VASP was used to calculate minimum direct gap and maximum atomic spin moment at the HSE06 level for 13 crystals that contain manganese, and the table reports the values obtained. Structures used in these calculations had been relaxed with PBE. Mean atomic masses are obtained from the formulas, not from the calculations.

<table>
<tr><th>crystal</th><th>mean atomic mass (u)</th><th>minimum direct gap (eV)</th><th>max. spin moment of an atom (μB)</th></tr>
<tr><td>CaLi3MnN3 (R-3)</td><td>19.7</td><td>2.771</td><td>2.330</td></tr>
<tr><td>CaLi3MnAs3 (R-3)</td><td>42.6</td><td>0.505</td><td>3.502</td></tr>
<tr><td>CaMn2Sb2 (P-3m1)</td><td>78.7</td><td>1.934</td><td>4.353</td></tr>
<tr><td>Mn2BiCl (P-6m2)</td><td>88.6</td><td>0.291</td><td>4.383</td></tr>
<tr><td>Mn2BiI (P-6m2)</td><td>111.4</td><td>1.320</td><td>4.393</td></tr>
<tr><td>MnSe (NiAs type)</td><td>67.0</td><td>2.507</td><td>4.401</td></tr>
<tr><td>Mn2InCuTe4 (I-42m)</td><td>99.8</td><td>1.752</td><td>4.415</td></tr>
<tr><td>CsMnI3 (P6_3/mmc)</td><td>113.7</td><td>4.009</td><td>4.530</td></tr>
<tr><td>ZrMn2SnO6 (R3)</td><td>41.6</td><td>3.433</td><td>4.555</td></tr>
<tr><td>HfMn2SnO6 (R3)</td><td>50.3</td><td>3.357</td><td>4.559</td></tr>
<tr><td>HfMnO3 (R-3)</td><td>56.3</td><td>5.030</td><td>4.585</td></tr>
<tr><td>MnF2 (rutile)</td><td>31.0</td><td>4.897</td><td>4.648</td></tr>
<tr><td>RbKMn2F6 (Fm-3m)</td><td>34.8</td><td>5.392</td><td>4.649</td></tr>
</table>

Of all entries, RbKMn2F6 has the largest maximum atomic spin moment, 4.649 μB, and CaLi3MnN3 the smallest, 2.330 μB. On the whole, minimum direct gap follows maximum atomic spin moment. Entries with a larger maximum atomic spin moment mostly show a larger minimum direct gap. Compare Mn2BiI (maximum atomic spin moment 4.393 μB, minimum direct gap 1.320 eV) with CaLi3MnN3 (maximum atomic spin moment 2.330 μB, minimum direct gap 2.771 eV). Here the crystal with the larger maximum atomic spin moment has the smaller minimum direct gap. HfMn2SnO6 and CsMnI3 also run counter to the tendency. Of the two, HfMn2SnO6 has the larger maximum atomic spin moment (4.559 μB versus 4.530 μB), while its minimum direct gap is smaller (3.357 eV versus 4.009 eV). The maximum atomic spin moment is almost equal for Mn2BiCl (4.383 μB) and MnSe (4.401 μB). The minimum direct gap, however, differs clearly: 0.291 eV against 2.507 eV.